**Table of maximum shift of a host atom, outward shift of the neighbours and defect formation energy for point defects in crystals that contain antimony**

For 9 point defects in crystals that contain antimony, we calculated the maximum shift of a host atom, outward shift of the neighbours and defect formation energy with PET-OMAD-S, using UPET, and collect the results in the following table.

| crystal | crystal structure | defect | max. shift of a host atom (Å) | mean outward shift of neighbours (Å) | defect formation energy (eV) |
|---|---|---|---|---|---|
| GaInBiSb | R3m | Sb vacancy, cell of 27 atoms | 3.13 | −0.764 | 1.3 |
| AlGa5Sb6 | C222 | Ga vacancy (site 2 of 3), cell of 23 atoms | 0.38 | −0.337 | 2.1 |
| GeSb2Te2Se2 | – | Ge-on-Se antisite (next to 3 Sb), sheet, cell of 28 atoms | 0.24 | −0.131 | 1.2 |
| GaInSb2 | R3m | Ga-on-In antisite (site 2 of 2), cell of 32 atoms | 0.16 | −0.117 | −0.1 |
| GaIn2Sb3 | P3m1 | Ga-on-In antisite (site 2 of 2), +2% biaxial strain in the (0001) plane, cell of 24 atoms | 0.14 | −0.116 | 0.0 |
| MgAgSb | P4/nmm | Ag-on-Sb antisite, cell of 24 atoms | 0.13 | −0.066 | 0.6 |
| GeSb2Te4 | R-3m | Ge vacancy, cell of 27 atoms | 0.27 | −0.059 | 0.8 |
| AlInSbP | R3m | In-on-Al antisite, cell of 28 atoms | 0.16 | 0.146 | 0.2 |
| Ga3Sb2As | I-4m2 | Sb-on-Ga antisite (next to 4 Sb), cell of 30 atoms | 0.20 | 0.196 | 1.4 |

Of all entries, the Sb vacancy in GaInBiSb shows the largest maximum shift of a host atom, at 3.13 Å, while the Ag-on-Sb antisite in MgAgSb shows the smallest maximum shift of a host atom, at 0.13 Å. Looking down the table, one sees that the maximum shift of a host atom mostly follows the defect formation energy: crystals with a higher defect formation energy usually have a larger maximum shift of a host atom. The trend does not hold for the Ag-on-Sb antisite in MgAgSb and the Ga-on-In antisite in GaInSb2. Although the Ag-on-Sb antisite in MgAgSb has the higher defect formation energy of the two (0.6 eV against −0.1 eV), its maximum shift of a host atom is smaller than that of the Ga-on-In antisite in GaInSb2 (0.13 Å against 0.16 Å). The Sb-on-Ga antisite in Ga3Sb2As and the Ge vacancy in GeSb2Te4 are likewise an exception, since the Sb-on-Ga antisite in Ga3Sb2As has the higher defect formation energy, 1.4 eV compared with 0.8 eV, but a maximum shift of a host atom that is smaller: 0.20 Å compared with 0.27 Å. The defects are neutral, and their energies refer to atoms exchanged with the pure elements.